### Crystals that contain sodium: maximum instantaneous d-shell moment and band gap

The maximum instantaneous d-shell moment and band gap of 7 crystals that contain sodium were calculated with PBEsol+DMFT in w2dynamics and are gathered in the table that follows. The geometries are taken from an earlier relaxation carried out with r2SCAN. DMFT describes the paramagnet at 600 K. The mean atomic mass needs no calculation of this kind, since it is fixed by the formula of each crystal.

| crystal | structure | max. instantaneous moment of a d shell (μB) | mean atomic mass (u) | band gap (eV) |
|---|---|---|---|---|
| NaLuRhSb | P-43m | 1.13 | 106 | 0.00 |
| NaTi2O4 | spinel | 1.25 | 26 | 0.00 |
| NaLuRhSb | F-43m | 1.13 | 106 | 0.00 |
| NaTi2O4 | Imm2 | 1.28 | 26 | 0.00 |
| NaLi2Lu3Rh3Sb3 | Imm2 | 1.13 | 103 | 0.42 |
| NaMoF6 | Fm-3m | 1.48 | 29 | 0.59 |
| NaNbO3 | R-3 | 1.36 | 33 | 5.21 |

There is a broad tendency for the maximum instantaneous d-shell moment to move opposite to the mean atomic mass, so that a higher mean atomic mass mostly comes with a smaller maximum instantaneous d-shell moment. Among the crystals that break the pattern are NaNbO3 and NaTi2O4 (spinel), where a higher mean atomic mass for NaNbO3 (33 u against 26 u) goes with a larger maximum instantaneous d-shell moment (1.36 μB against 1.25 μB). Averaged over the 3 crystals that contain lutetium, the maximum instantaneous d-shell moment is 1.13 μB, against 1.34 μB for the rest. The calculations leave open whether all of these crystals can be prepared, and some of them exist only as computed structures.